## Maximum zone-centre phonon frequency without LO shift and elastic constant C12 across crystals of three elements

For 15 crystals of three elements I calculated the maximum zone-centre phonon frequency without LO shift and elastic constant C12 with MACE-MPA-0, using MACE, and collected the results in the table below.

```
crystal    structure  max. phonon at Γ, no LO shift (cm⁻¹)  C12 (GPa)
TaNbMo2      Heusler                                217.38      159.6
NiCu2Pt          R3m                                251.22      136.8
LuGaGe         P-6m2                                268.01       67.3
Ni2Si3Ge       Pn-3m                                304.35      112.1
La2Al8Mo      P4/mmm                                314.87       22.9
Al10CoMo         R-3                                331.47       80.6
Al2CoRu      Heusler                                334.58      128.3
CoNi4Si10       R-3m                                345.45      136.9
Hf5NbN6        P-3m1                                467.48      190.8
ZrTiN2        P4/mmm                                510.13      206.7
Mg4ReN4        P-43m                                525.77       35.1
MgNi2O4       spinel                                558.33      162.8
Na4PtO4         I4/m                                589.13       17.9
Sc2Sn2O7       Fd-3m                                751.47      112.4
CeB5C           P4mm                               1363.02      113.0
```

Of all the entries, TaNbMo2 has the lowest maximum zone-centre phonon frequency without LO shift (217.38 cm⁻¹), while CeB5C has the highest (1363.02 cm⁻¹). Maximum zone-centre phonon frequency without LO shift and elastic constant C12 don't seem to be connected in any obvious way here.